Listed are 11 crystals of space group P4/mmm with their maximum zone-centre phonon frequency without LO shift, mean nearest-neighbour distance and effective electron mass, all computed at the PBE level in GPAW 26.7.0.

```
crystal    max. phonon at Γ, no LO shift (cm⁻¹)  mean nearest-neighbour distance (Å)  electron mass (mₑ)
LiAgCl2                                     195                               2.7344                0.31
ZrTiGe2O6                                   780                               2.1147                0.27
Mg2ZrSnO6                                   831                               2.1765                0.25
Li2BrCl                                     252                               2.6641                0.40
TaAlGe2O6                                   775                               2.0326                0.26
Ba2TiPbO6                                   644                               2.2079                0.29
Ca2InAgO4                                   784                               2.1741                0.35
ScInN2                                      496                               2.2959                0.10
Mg2HfTiO6                                   857                               2.0895                0.27
CaCdF4                                      376                               2.3792                0.51
LaYAl2O6                                    765                               2.0293                0.53
```

The maximum zone-centre phonon frequency without LO shift ranges from 195 cm⁻¹ for LiAgCl2 to 857 cm⁻¹ for Mg2HfTiO6. As a rule, the mean nearest-neighbour distance is smaller where the maximum zone-centre phonon frequency without LO shift is higher.

The tendency fails for Mg2ZrSnO6 compared with LaYAl2O6: maximum zone-centre phonon frequency without LO shift 831 cm⁻¹ against 765 cm⁻¹, yet mean nearest-neighbour distance 2.1765 Å against 2.0293 Å, so its mean nearest-neighbour distance is larger despite its higher maximum zone-centre phonon frequency without LO shift. The same reversal holds for Ca2InAgO4 relative to TaAlGe2O6: a higher maximum zone-centre phonon frequency without LO shift (784 cm⁻¹ against 775 cm⁻¹) together with a larger mean nearest-neighbour distance (2.1741 Å against 2.0326 Å). Mean maximum zone-centre phonon frequency without LO shift: 777 cm⁻¹ for the 7 crystals that contain oxygen, 330 cm⁻¹ for the rest.